**Crystals of space group I4_1md that contain oxygen: Debye temperature and lattice parameter c**

I calculated the Debye temperature and lattice parameter c for 7 crystals of space group I4_1md that contain oxygen with PET-OMAD-S, using UPET, and put the results in the table below. The mean atomic mass is taken from the formula, not from any of the calculations.

```
crystal  elastic Debye temperature (K)  c (Å)  mean atomic mass (u)
HfSnO4                           436.4   6.43                  60.2
WGeO4                            496.2   6.17                  53.4
HfGeO4                           523.1   6.15                  52.5
GeSnO4                           566.2   6.10                  42.6
SnSiO4                           630.1   5.91                  35.1
RuSiO4                           770.0   5.81                  32.2
SiGeO4                           882.2   5.57                  27.5
```

At the top end for Debye temperature is SiGeO4 with 882.2 K. At the bottom is HfSnO4 with 436.4 K. Ranking by mean atomic mass and ranking by Debye temperature give mirror-image orders here, with no crystal out of place. Taking the 3 crystals that contain silicon as one group, their mean Debye temperature is 760.8 K, while the other crystals average 505.5 K.